Calculations with PBEsol, performed in VASP 6.6.1, provide the distance to the site's neighbours, change in volume per atom and substitution energy of the 10 point defects in crystals that contain aluminium gathered in the following table.

```
crystal      crystal structure                                                              defect  mean distance to neighbours (Å)  change in volume (%)  substitution energy (eV)
Al4C3                     R-3m                                          Mg-doped, cell of 28 atoms                             2.12                 1.482                       2.4
AlGa3PN3                  P3m1                                          Cd-doped, cell of 32 atoms                             2.19                 1.525                       1.1
Sc2AlInN4               I4/mmm                                          Si-doped, cell of 32 atoms                             2.42                 5.188                       6.9
AlGa3In2Sb6               P3m1                                           S-doped, cell of 36 atoms                             2.56                -0.846                      -0.2
Al7Sb3As2P2                R3m                                          Se-doped, cell of 42 atoms                             2.58                 0.157                       0.2
AlGaInSb3                 Pmm2                                          Se-doped, cell of 24 atoms                             2.59                -0.874                      -0.2
GaAlP2                     R3m                                          Te-doped, cell of 28 atoms                             2.66                 2.339                       1.4
TiAl                    P4/mmm                                          Si-doped, cell of 32 atoms                             2.77                -0.829                      -0.6
Al7Co                     P2/m                                          Cu-doped, cell of 32 atoms                             2.78                -1.144                      -0.2
Al                    P6_3/mmc  Pb-doped, +2% biaxial strain in the (0001) plane, cell of 36 atoms                             2.99                 2.122                       1.3
```

In most cases, a crystal with a higher substitution energy than another also has a larger change in volume per atom. Not every pair follows this pattern. Although Mg-doped Al4C3 has a higher substitution energy than Pb-doped Al, 2.4 eV versus 1.3 eV, its change in volume per atom of 1.482 % is smaller than that of Pb-doped Al, which is 2.122 %. The comparison of Se-doped AlGaInSb3 with Si-doped TiAl gives a further case of this kind. With a substitution energy of -0.2 eV, Se-doped AlGaInSb3 lies above Si-doped TiAl at -0.6 eV, and still its change in volume per atom (-0.874 %) is smaller than that of Si-doped TiAl (-0.829 %). In terms of substitution energy, the table spans from Si-doped TiAl, at -0.6 eV, up to Si-doped Sc2AlInN4, at 6.9 eV.

Throughout, the defects are neutral, and the energies assume that atoms are exchanged with the pure elements.